### Crystals that contain selenium: minimum direct gaps

This table holds calculated values of minimum direct gaps for 9 crystals that contain selenium. The calculations used SCAN and were run in GPAW 26.7.0. Structures used here come from earlier relaxations with PBE. Mean atomic masses are taken from the formulas and do not depend on the calculations.

```
crystal,minimum direct gap (eV),mean atomic mass (u)
Sc2AlGaSe6 (R3),1.60,66
HfSe2 (P4_2/nmc),0.49,112
Cd2TeSe (R3m),0.46,108
Mn2TeSe (P-6m2),1.11,79
ZnCdSeS (P3m1),0.97,72
Cd2TeSe (P3m1),0.47,108
Cd2TeSe (P-4m2),0.71,108
MgCd3Te2Se2 (P3m1),0.77,97
In2CdSe4 (spinel),0.55,94
```

In most pairs of crystals, the one with the larger minimum direct gap has the lower mean atomic mass. HfSe2 and Cd2TeSe (R3m) go against this tendency. HfSe2 has the larger minimum direct gap (0.49 eV against 0.46 eV), yet its mean atomic mass, 112 u, is higher than that of Cd2TeSe (R3m), 108 u. Of all entries, Sc2AlGaSe6 has the largest minimum direct gap, 1.60 eV, and Cd2TeSe (R3m) the smallest, 0.46 eV.